Calculated net spin moments per atom for crystals of four elements

I ran rSCAN calculations in VASP on 12 crystals of four elements, and the table below collects their net spin moments per atom. Before these calculations, all structures were relaxed with PBE. Unlike the other columns, the mean atomic mass follows from the formula alone.

| crystal | structure | net moment per atom (μB) | mean atomic mass (u) |
|---|---|---|---|
| K2NaMoF6 | Fm-3m | 0.30 | 31.1 |
| Ti2AlRuO6 | R3 | 0.10 | 32.0 |
| RbKMn2F6 | Fm-3m | 0.00 | 34.8 |
| FeCoCl2F2 | Cmmm | 0.18 | 37.3 |
| CoNiCl2F2 | Cmmm | 0.17 | 37.8 |
| LiFe3Co3Si4 | R3m | 0.57 | 42.1 |
| CaFe4HgO8 | R3m | 0.71 | 42.3 |
| SrCaRu2O6 | P4/mmm | 0.42 | 42.6 |
| La2AlCoO6 | P4/mmm | 0.20 | 46.0 |
| ZrHf2Cr2N5 | I4/mmm | 0.59 | 62.2 |
| DyBi2O4F | P4/mmm | 0.63 | 82.9 |
| ZrFe3Mo3Sn6 | Cmm2 | 0.64 | 96.8 |

The largest net spin moment per atom in the table belongs to CaFe4HgO8, at 0.71 μB, and the smallest to RbKMn2F6, at 0.00 μB. On the whole, the mean atomic mass follows the net spin moment per atom: a larger net spin moment per atom mostly comes with a higher mean atomic mass. I note an exception in K2NaMoF6 and CoNiCl2F2. The net spin moment per atom is 0.30 μB for K2NaMoF6 and 0.17 μB for CoNiCl2F2, and the mean atomic mass is 31.1 u and 37.8 u, so the mean atomic mass of K2NaMoF6 is lower. LiFe3Co3Si4 compared with La2AlCoO6 is a further case. Its net spin moment per atom is larger (0.57 μB vs. 0.20 μB), and its mean atomic mass is nevertheless lower (42.1 u vs. 46.0 u). Averaged over the 4 crystals that contain iron, the net spin moment per atom is 0.53 μB, against 0.30 μB for the rest. Whether each crystal here can actually be made is beyond what these calculations show. Some exist only on paper.